The table lists the volume per atom and Fermi velocity of 6 crystals of space group P4/mmm, calculated with PBEsol in VASP 6.6.1.

```
crystal  volume per atom (Å³)  mean Fermi velocity (×10⁵ m/s)
NaLiO2                 10.912                             1.2
NiPtRu2                13.108                             3.0
Mn2CoPt                12.862                             3.4
CuRu2                  14.854                             3.9
Tl2PBr                 24.969                             6.4
CuSe3                  20.882                            11.8
```

Tl2PBr had the largest volume per atom, at 24.969 Å³, and NaLiO2 the smallest, at 10.912 Å³. Crystals with a higher Fermi velocity mostly had a larger volume per atom as well. Against this, Mn2CoPt had a higher Fermi velocity than NiPtRu2 (3.4 ×10⁵ m/s and 3.0 ×10⁵ m/s), while its volume per atom was smaller (12.862 Å³ and 13.108 Å³).